Calculations with PBEsol in GPAW gave the effective electron mass and band gap of 9 crystals that contain nitrogen, which are listed in the table. Structure relaxation had been done earlier with LDA. The mean atomic mass column followed directly from each formula and was not calculated.

| crystal | structure | mean atomic mass (u) | electron mass (mₑ) | band gap (eV) |
|---|---|---|---|---|
| InBN2 | P3m1 | 38 | 0.143 | 0.374 |
| ScInN2 | P3m1 | 47 | 0.197 | 1.149 |
| YScGaN3 | Imm2 | 41 | 0.332 | 0.836 |
| HfSi4GeN8 | R3m | 34 | 0.361 | 1.477 |
| YScInN3 | Imm2 | 48 | 0.380 | 1.126 |
| RbKH4N2 | Pm | 20 | 0.404 | 2.251 |
| Sc2AlInN4 | Pmm2 | 36 | 0.525 | 1.167 |
| H4NF | P6_3mc | 6 | 0.547 | 6.548 |
| ScInN2 | R-3m | 47 | 0.707 | 1.846 |

ScInN2 (R-3m) had the largest effective electron mass, at 0.707 mₑ, and InBN2 the smallest, at 0.143 mₑ. Where the band gap was larger, the effective electron mass was usually larger too.

Against this, ScInN2 (P3m1) had a larger band gap than YScGaN3 (1.149 eV and 0.836 eV), while its effective electron mass was smaller (0.197 mₑ and 0.332 mₑ). The band gap hardly differed between ScInN2 (P3m1) (1.149 eV) and Sc2AlInN4 (1.167 eV), while the effective electron mass did: 0.197 mₑ against 0.525 mₑ.